For 12 crystals of space group F222 that contain germanium, the lattice parameter c, lattice parameter b and Young's modulus were calculated with PET-OMat-S in UPET 0.3.1, and the results are collected below.

\begin{tabular}{lrrr}
\hline
crystal & c (Å) & b (Å) & Young's modulus (GPa) \\
\hline
LaFePdGe2 & 10.25 & 6.10 & 101.14 \\
HfSiGe & 9.05 & 8.80 & 205.70 \\
ZrTiSi2Ge2 & 8.95 & 8.69 & 198.57 \\
TiNbGe4 & 8.88 & 8.71 & 205.24 \\
HfTiSi2Ge2 & 8.86 & 8.67 & 205.53 \\
NbMoSi2Ge2 & 8.77 & 8.54 & 261.86 \\
TiTaSi2Ge2 & 8.73 & 8.55 & 241.67 \\
TiVGe4 & 8.71 & 8.55 & 205.46 \\
TiWSi2Ge2 & 8.69 & 8.41 & 276.20 \\
TiVSi2Ge2 & 8.59 & 8.35 & 248.67 \\
VMoSi2Ge2 & 8.58 & 8.38 & 269.07 \\
VSiGe & 8.48 & 8.25 & 272.10 \\
\hline
\end{tabular}

The lattice parameter c and the Young's modulus largely run against each other: a larger lattice parameter c usually comes with a lower Young's modulus. HfSiGe and TiNbGe4 provide a counterexample. The lattice parameter c of HfSiGe is larger (9.05 Å against 8.88 Å), but the Young's modulus of HfSiGe is higher (205.70 GPa against 205.24 GPa).